## Table of maximum shift of a host atom and outward shift of the neighbours for lithium vacancies

For 10 lithium vacancies, we report the maximum shift of a host atom and outward shift of the neighbours as obtained from calculations with MACE-MPA-0, run in MACE.

| crystal | crystal structure | defect | max. shift of a host atom (Å) | mean outward shift of neighbours (Å) |
|---|---|---|---|---|
| Li4SiO4 | P-1 | Li vacancy (site 1 of 4), cell of 53 atoms | 0.234 | 0.2 |
| LiNbMnO4 | P4_322 | Li vacancy, cell of 27 atoms | 0.195 | 0.1 |
| Li5SbO5 | C2/m | Li vacancy (site 1 of 3), cell of 43 atoms | 0.241 | 0.1 |
| NaLiNb2O6 | R3 | Li vacancy, cell of 39 atoms | 0.157 | 0.1 |
| NaLiTa2O6 | R3 | Li vacancy, cell of 39 atoms | 0.138 | 0.1 |
| LiC | Immm | Li vacancy, cell of 31 atoms | 0.211 | 0.1 |
| Li11Mg | P-6m2 | Li vacancy (site 2 of 6), cell of 47 atoms | 0.896 | 0.0 |
| LiYZrHf | P3m1 | Li vacancy, cell of 35 atoms | 0.100 | 0.0 |
| Li | bcc | Li vacancy, cell of 31 atoms | 0.180 | -0.2 |
| Li2CuSb | F-43m | Li vacancy (next to 4 Li and 4 Sb), cell of 31 atoms | 0.387 | -0.2 |

In this table, the outward shift of the neighbours and the maximum shift of a host atom show no clear relation to each other. Of all entries, the Li vacancy in Li11Mg has the largest maximum shift of a host atom, at 0.896 Å, while the Li vacancy in LiYZrHf has the smallest maximum shift of a host atom, at 0.100 Å.